## Maximum atomic spin moment and density of crystals of space group Immm that contain oxygen

For 16 crystals of space group Immm that contain oxygen I calculated the maximum atomic spin moment and density with PBE, using VASP, and collected the results below. These results don't show whether each crystal can be made. Some have only been described on paper.

```
crystal,max. spin moment of an atom (μB),density (g/cm³)
Pt2RhIrO8,0.207,10.184
Sr3Ni2O5,0.341,5.452
Ti2TaNbO8,0.406,6.034
Li2CuO2,0.549,3.606
Mg2CuO3,0.577,4.601
HfTiV2O8,0.998,5.800
V3SnO8,1.191,5.189
Ca2Ni3O5,1.222,4.946
Ti2NbVO8,1.553,4.661
Ti2TaVO8,1.600,5.762
TaNbV2O8,1.678,6.214
CrReO4,2.452,7.943
V3CrO8,2.487,4.633
Mg4CoO5,2.565,4.101
Nb3CrO8,2.665,5.525
Ta3CrO8,2.693,8.644
```

Maximum atomic spin moment and density don't follow each other in any obvious way here. The density runs from 3.606 g/cm³ for Li2CuO2 up to 10.184 g/cm³ for Pt2RhIrO8. Down one group: V3CrO8 4.633 g/cm³, Nb3CrO8 5.525 g/cm³, Ta3CrO8 8.644 g/cm³. The density increases at each step.